# Calculated minimum optical phonon frequency, bulk modulus and Young's modulus of crystals that contain silicon

The table lists minimum optical phonon frequency, bulk modulus and Young's modulus for 7 crystals that contain silicon, calculated with r2SCAN+rVV10 in the unnamed plane-wave code.

| crystal | structure | min. optical phonon at Γ (cm⁻¹) | bulk modulus (GPa) | Young's modulus (GPa) |
|---|---|---|---|---|
| MgSiO3 | R3c | 283.40 | 248.05 | 391.4 |
| SiPbS4 | P-4m2 | 30.02 | 31.82 | 41.7 |
| Ba2SiN2Cl2 | C2/m | 71.34 | 37.24 | 34.0 |
| SiSnS4 | P-4m2 | 42.20 | 32.46 | 45.4 |
| TiSiS4 | P-4m2 | 41.31 | 30.91 | 44.3 |
| Sr2SiN2Cl2 | C2/m | 92.45 | 44.24 | 45.1 |
| SiGeS4 | P-4m2 | 44.50 | 35.84 | 52.7 |

The minimum optical phonon frequency is highest for MgSiO3 (283.40 cm⁻¹) and lowest for SiPbS4 (30.02 cm⁻¹). The table shows a tendency for the bulk modulus to be higher in crystals whose minimum optical phonon frequency is higher. An exception is TiSiS4: its minimum optical phonon frequency is higher than that of SiPbS4 (41.31 cm⁻¹ against 30.02 cm⁻¹), but its bulk modulus is lower (30.91 GPa against 31.82 GPa). The 4 crystals that contain sulfur have a mean minimum optical phonon frequency of 39.51 cm⁻¹, the remaining ones a mean of 149.06 cm⁻¹.